# Calculated substitution energy, change in volume per atom and distance to the site's neighbours for point defects in crystals that contain sulfur

For 7 point defects in crystals that contain sulfur, the substitution energy, change in volume per atom and distance to the site's neighbours were calculated with PBE+D3(BJ) in the unnamed plane-wave code and are given in the table.

\begin{tabular}{lrrrrr}
\hline
crystal & crystal structure & defect & substitution energy (eV) & change in volume (\%) & mean distance to neighbours (Å) \\
\hline
HfSn2SeS5 & P3m1 & Cl-doped, cell of 36 atoms & -0.752 & 0.03 & 2.748 \\
Pt3Se4S2 & P-3m1 & In-doped, cell of 36 atoms & 0.083 & 1.67 & 2.677 \\
ZrMoS4 & P-6m2 & Cl-doped, −1.6\% biaxial strain in the (0001) plane, cell of 24 atoms & -0.842 & 0.59 & 2.604 \\
PdS2 & Pbca & Au-doped, cell of 24 atoms & 1.248 & 0.92 & 2.444 \\
NbMoS4 & P-6m2 & W-doped, +3\% biaxial strain in the (0001) plane, cell of 24 atoms & 0.741 & -0.22 & 2.431 \\
TaMoS4 & P-6m2 & W-doped, cell of 24 atoms & 0.136 & 0.09 & 2.415 \\
WMoSe2S2 & P-6m2 & Re-doped, cell of 24 atoms & 1.810 & 0.12 & 2.393 \\
\hline
\end{tabular}

A substitution energy of 1.810 eV is calculated for Re-doped WMoSe2S2, the highest value in the table. The lowest, -0.842 eV, belongs to Cl-doped ZrMoS4. Crystals with a higher substitution energy tend to have a smaller distance to the site's neighbours. Au-doped PdS2 does not follow this tendency. Compared with W-doped TaMoS4, it has the higher substitution energy (1.248 eV against 0.136 eV), but the larger distance to the site's neighbours (2.444 Å against 2.415 Å). The defects are neutral, and their energies refer to atoms exchanged with the pure elements.